Calculations with r2SCAN in the unnamed code were carried out for 11 crystals that contain platinum, and the resulting density of states at the Fermi level and formation energy are tabulated below. Unlike the other values, the mean atomic mass is obtained from the formula alone.

| crystal | structure | DOS at the Fermi level (states/eV per atom) | mean atomic mass (u) | formation energy (eV/atom) |
|---|---|---|---|---|
| PtSi | Pnma | 0.22 | 111.58 | -0.690 |
| PtSn | NiAs type | 0.34 | 156.90 | -0.606 |
| Pt2SiGe | P2_1/m | 0.23 | 122.72 | -0.584 |
| NiPtSi2 | Pmc2_1 | 0.21 | 77.49 | -0.582 |
| NiPtSiGe | Pmc2_1 | 0.24 | 88.62 | -0.471 |
| FeNi4Pt3 | I4/mmm | 0.64 | 109.48 | -0.172 |
| Cu6PdPt | Fm-3m | 0.37 | 85.35 | -0.136 |
| Cu5Pt | C2/m | 0.33 | 85.47 | -0.096 |
| Cu6PtAs | Fm-3m | 0.35 | 81.41 | -0.040 |
| Mn3Pt | P6_3/mmc | 0.45 | 89.97 | 0.151 |
| Pt4C | Pm-3m | 0.94 | 158.47 | 0.475 |

Among the crystals listed, the density of states at the Fermi level is highest for Pt4C at 0.94 states/eV per atom and lowest for NiPtSi2 at 0.21 states/eV per atom. Crystals with a higher density of states at the Fermi level tend to have a higher formation energy as well. This does not hold for FeNi4Pt3 and Cu6PtAs. The density of states at the Fermi level of FeNi4Pt3 is higher, 0.64 states/eV per atom against 0.35 states/eV per atom, while its formation energy is lower, -0.172 eV/atom against -0.040 eV/atom. For the 4 crystals that contain silicon, the density of states at the Fermi level averages 0.23 states/eV per atom. The remaining crystals average 0.49 states/eV per atom.